# Films with (100) faces: ionisation energy and band gap

For each of 19 films with (100) faces, the table gives the ionisation energy and band gap as calculated with PBE0@PBE in GPAW. All structures were relaxed with PBEsol before these calculations.

```json
[
  {"crystal": "AlInO3(100)", "crystal structure": "C2/m", "film": "18.9 Å", "ionisation energy (eV)": 8.19, "band gap (eV)": 4.864},
  {"crystal": "ZnCl2(100)", "crystal structure": "Pna2_1", "film": "12.8 Å", "ionisation energy (eV)": 8.59, "band gap (eV)": 5.517},
  {"crystal": "Al3In2As5(100)", "crystal structure": "Imm2", "film": "4.1 Å", "ionisation energy (eV)": 6.19, "band gap (eV)": 3.079},
  {"crystal": "BaLiTeF(100)", "crystal structure": "P4/nmm", "film": "8.9 Å", "ionisation energy (eV)": 4.78, "band gap (eV)": 3.382},
  {"crystal": "Sr2MgB2O6(100)", "crystal structure": "C2/m", "film": "7.9 Å", "ionisation energy (eV)": 6.16, "band gap (eV)": 5.533},
  {"crystal": "GaInO3(100)", "crystal structure": "C2/m", "film": "19.1 Å", "ionisation energy (eV)": 8.30, "band gap (eV)": 4.100},
  {"crystal": "SiGeO4(100)", "crystal structure": "P2_1", "film": "4.4 Å", "ionisation energy (eV)": 10.15, "band gap (eV)": 6.987},
  {"crystal": "AlNO4(100)", "crystal structure": "P2_1", "film": "11.6 Å", "ionisation energy (eV)": 8.52, "band gap (eV)": 4.669},
  {"crystal": "Zr4HfO10(100)", "crystal structure": "I4/m", "film": "8.0 Å", "ionisation energy (eV)": 5.58, "band gap (eV)": 3.131},
  {"crystal": "K2PtH4(100)", "crystal structure": "I4/mmm", "film": "5.7 Å", "ionisation energy (eV)": 6.20, "band gap (eV)": 5.058},
  {"crystal": "CsCSN(100)", "crystal structure": "Pnma", "film": "4.0 Å", "ionisation energy (eV)": 6.98, "band gap (eV)": 5.969},
  {"crystal": "HfO2(100)", "crystal structure": "P4_2/nmc", "film": "5.3 Å", "ionisation energy (eV)": 6.18, "band gap (eV)": 4.935},
  {"crystal": "Cs3I2Br(100)", "crystal structure": "Cmmm", "film": "9.4 Å", "ionisation energy (eV)": 5.83, "band gap (eV)": 4.940},
  {"crystal": "GeSnO4(100)", "crystal structure": "Cmmm", "film": "12.9 Å", "ionisation energy (eV)": 9.73, "band gap (eV)": 3.069},
  {"crystal": "Ga2O3(100)", "crystal structure": "C2/m", "film": "11.9 Å", "ionisation energy (eV)": 8.78, "band gap (eV)": 4.726},
  {"crystal": "LiGaS2(100)", "crystal structure": "Pna2_1", "film": "13.1 Å", "ionisation energy (eV)": 7.22, "band gap (eV)": 4.363},
  {"crystal": "K2S3(100)", "crystal structure": "Cmc2_1", "film": "3.6 Å", "ionisation energy (eV)": 5.87, "band gap (eV)": 3.598},
  {"crystal": "Zr3Se2O4(100)", "crystal structure": "–", "film": "8 Å, Se at the surface", "ionisation energy (eV)": 7.31, "band gap (eV)": 3.774},
  {"crystal": "TeSe5(100)", "crystal structure": "C2", "film": "10.5 Å", "ionisation energy (eV)": 6.44, "band gap (eV)": 1.960}
]
```

The band gap does not follow the ionisation energy in any clear way here. Of all the entries, SiGeO4(100) has the largest band gap, at 6.987 eV. The smallest band gap, 1.960 eV, is found for TeSe5(100).